Effective hole mass and band gap for a set of crystals that contain germanium

The table below lists the effective hole mass and band gap of 9 crystals that contain germanium, calculated with RPBE in VASP.

| crystal | hole mass (mₑ) | band gap (eV) |
|---|---|---|
| ZrHfSiGeO8 (I-4m2) | 3.008 | 4.40 |
| ZrHfGe2O8 (I-4m2) | 2.507 | 3.80 |
| ZrHfTiGeO8 (I-4) | 2.295 | 3.14 |
| HfTiGe2O8 (Immm) | 1.886 | 1.41 |
| Ge2N2O (Cmc2_1) | 1.436 | 2.24 |
| MgGeN2 (P2_1/c) | 0.899 | 2.14 |
| GeC (R-3m) | 0.283 | 0.60 |
| Si22GeSn (P1) | 0.209 | 0.58 |
| GeTe (rock salt) | 0.041 | 0.45 |

The band gap ranges from 0.45 eV for GeTe to 4.40 eV for ZrHfSiGeO8. There is a general tendency for the effective hole mass and the band gap to rise together, though not in every case. Compare HfTiGe2O8 and Ge2N2O: the effective hole mass is larger for HfTiGe2O8 (1.886 mₑ, against 1.436 mₑ), but the band gap is smaller (1.41 eV, against 2.24 eV). The 3 crystals that contain zirconium have a mean band gap of 3.78 eV, the others one of 1.24 eV.